## Results for crystals that contain magnesium: density, band gap and volume per atom

In this round I calculated density, band gap and volume per atom for 16 crystals that contain magnesium using VASP with r2SCAN, and I list the values here. The mean atomic mass column is taken from the formulas and not from any of the runs.

```
crystal       structure  mean atomic mass (u)  density (g/cm³)  band gap (eV)  volume per atom (Å³)
Mg6InCd           P-6m2                  46.6              3.6           0.00                 21.67
NaLiMg2Pd2H6      P-3m1                  24.8              3.6           0.00                 11.42
MgCd               R-3m                  68.4              5.2           0.00                 21.67
MgAl               Pmma                  25.6              2.3           0.00                 18.73
MgCo6Ge6         P6/mmm                  62.6              8.1           0.00                 12.78
Mg2Cu              Fddd                  37.4              3.5           0.00                 17.67
MgMn6Sn6         P6/mmm                  82.0              7.1           0.00                 19.28
Mg4WSiO8           P3m1                  31.2              4.7           0.00                 11.03
Mg5Zn2Se7          Immm                  57.5              4.8           0.62                 19.96
MgPbS2             P3m1                  73.9              4.4           1.45                 28.16
CaMg3Te8            R-3                  94.5              5.0           1.58                 31.14
MgIn4CdS8         F-43m                  60.9              4.4           2.09                 22.89
MgSiN2              R3m                  20.1              3.1           2.12                 10.80
MgMnO2             C2/m                  27.8              4.6           2.18                 10.04
Mg6WSO12            R-3                  27.7              4.6           3.41                 10.08
BaMgZrHfO6          I-4                  52.7              6.7           4.46                 13.16
```

The volume per atom ranges from 10.04 Å³ for MgMnO2 to 31.14 Å³ for CaMg3Te8. On the whole, a larger volume per atom is mostly found in the crystals whose mean atomic mass is higher. I note an exception in MgCo6Ge6 compared with Mg6InCd: its mean atomic mass is higher (62.6 u versus 46.6 u), while its volume per atom is smaller (12.78 Å³ versus 21.67 Å³). The 4 crystals that contain oxygen have a mean volume per atom of 11.08 Å³, while the others average 19.68 Å³.